We ran r2SCAN calculations in the unnamed plane-wave code for 10 barium vacancies. The table shows the resulting defect formation energy, maximum atomic spin moment and maximum gap near the Fermi level.

| crystal | crystal structure | defect | defect formation energy (eV) | max. spin moment of an atom (μB) | max. gap near the Fermi level (eV) |
|---|---|---|---|---|---|
| Ba3P4 | Fdd2 | Ba vacancy (site 2 of 2), cell of 27 atoms | 1.707 | 0.08 | 0.56 |
| BaMn2Sb2 | I4/mmm | Ba vacancy, cell of 24 atoms | 3.950 | 4.13 | 0.63 |
| Ba2ScTaO6 | P4/mmm | Ba vacancy, cell of 29 atoms | 9.140 | 0.32 | 1.65 |
| Ba2CuO2F | R-3m | Ba vacancy, cell of 41 atoms | 6.514 | 0.26 | 2.65 |
| Ba3MgTaNbO9 | P3m1 | Ba vacancy (site 3 of 3), cell of 29 atoms | 9.799 | 0.39 | 2.97 |
| Ba3ZrSn2O9 | P-3m1 | Ba vacancy (site 2 of 2), cell of 44 atoms | 9.818 | 0.10 | 3.42 |
| BaY2O4 | spinel | Ba vacancy, cell of 27 atoms | 9.125 | 0.47 | 3.48 |
| Ba2LaTaO6 | R-3 | Ba vacancy, cell of 29 atoms | 9.244 | 0.28 | 4.05 |
| BaAl2B2O7 | R32 | Ba vacancy, cell of 47 atoms | 11.215 | 0.16 | 5.22 |
| BaLiF3 | cubic perovskite | Ba vacancy, cell of 39 atoms | 14.246 | 0.09 | 7.85 |

Where the maximum gap near the Fermi level is larger, the defect formation energy is usually higher too. The Ba vacancy in BaY2O4 breaks the pattern when set beside the Ba vacancy in Ba3MgTaNbO9. Its maximum gap near the Fermi level is larger (3.48 eV against 2.97 eV). Its defect formation energy, however, is lower (9.125 eV against 9.799 eV). Of all entries, the Ba vacancy in BaLiF3 has the highest defect formation energy, 14.246 eV. The Ba vacancy in Ba3P4 has the lowest one, 1.707 eV.

The defects are neutral. Their energies are for atoms exchanged with the pure elements.